**Minimum direct gap and ionisation energy of sheets that contain selenium**

The minimum direct gap and ionisation energy given here for 13 sheets that contain selenium were calculated, with LDA as the method and SIESTA 5.4.2 as the code. The relaxation of the structures was carried out with r2SCAN+D3(BJ), before the calculations reported here.

```
crystal             form  minimum direct gap (eV)  ionisation energy (eV)
In2Se3          2 layers                     0.80                    5.64
WMoSe2S2    single layer                     1.55                    5.81
WSeS            4 layers                     1.55                    5.22
MoSeS           2 layers                     1.56                    6.03
Hf4TiSe10   single layer                     0.15                    5.69
ZrHf2TiSe8  single layer                     0.23                    5.78
WMoSe4          2 layers                     1.46                    5.34
In2TeSe         2 layers                     0.93                    5.46
AgBiP2Se6       2 layers                     1.48                    5.71
Sn3Se2S4    single layer                     0.92                    6.36
Zr2HfTiSe8  single layer                     0.17                    5.78
Pt2Se3S         2 layers                     0.83                    5.44
Mo2Se3S         2 layers                     1.47                    5.15
```

The largest minimum direct gap belongs to MoSeS, at 1.56 eV. The smallest belongs to Hf4TiSe10, at 0.15 eV. For these crystals, knowing the ionisation energy tells you little about the minimum direct gap. Although the ionisation energy of WMoSe2S2 (5.81 eV) is close to that of ZrHf2TiSe8 (5.78 eV), their minimum direct gap differs clearly, 1.55 eV for WMoSe2S2 and 0.23 eV for ZrHf2TiSe8. The mean minimum direct gap is 0.18 eV among the 3 crystals that contain titanium and 1.26 eV among all others.